Calculations with CP2K at the LDA level furnish the ionisation energy, minimum direct gap and electron affinity of the 11 films that contain arsenic collected in the following table. All structures had been relaxed beforehand at the PBEsol level.

| crystal | crystal structure | film | ionisation energy (eV) | minimum direct gap (eV) | electron affinity (eV) |
|---|---|---|---|---|---|
| Na3AsS4(001) | I-43m | 17.5 Å | 5.93 | 1.41 | 4.5 |
| AlInSbAs(11-20) | R3m | 3.9 Å | 5.04 | 1.17 | 4.1 |
| Ga2In3As2P3(11-20) | R3m | 8.2 Å | 5.24 | 1.17 | 4.1 |
| Ga5SbAs2P2(010) | Cm | 8.0 Å | 5.08 | 1.15 | 4.2 |
| AlGaInAs3(010) | Imm2 | 8.2 Å | 5.08 | 1.14 | 4.1 |
| In3AsP2(11-20) | P3m1 | 8.4 Å | 5.25 | 1.06 | 4.2 |
| AlIn2As3(100) | Imm2 | 6.3 Å | 5.15 | 0.85 | 4.8 |
| GaAs(10-10) | wurtzite | 13.9 Å | 4.92 | 0.70 | 4.2 |
| In2AsN(11-20) | R3m | 5.8 Å | 4.98 | 0.62 | 4.8 |
| Al5As4P(100) | I-4 | 8.9 Å | 4.88 | 0.61 | 4.7 |
| Ga3In2As5(11-20) | R3m | 6.2 Å | 5.06 | 0.57 | 4.8 |

In most cases, the crystal with the larger minimum direct gap of a given pair is the one with the smaller electron affinity. The tendency does not hold for Na3AsS4(001) and AlGaInAs3(010). Although the minimum direct gap of Na3AsS4(001) is larger (1.41 eV as against 1.14 eV), its electron affinity of 4.5 eV is larger than the 4.1 eV of AlGaInAs3(010). The minimum direct gap is largest for Na3AsS4(001), with 1.41 eV, and smallest for Ga3In2As5(11-20), with 0.57 eV.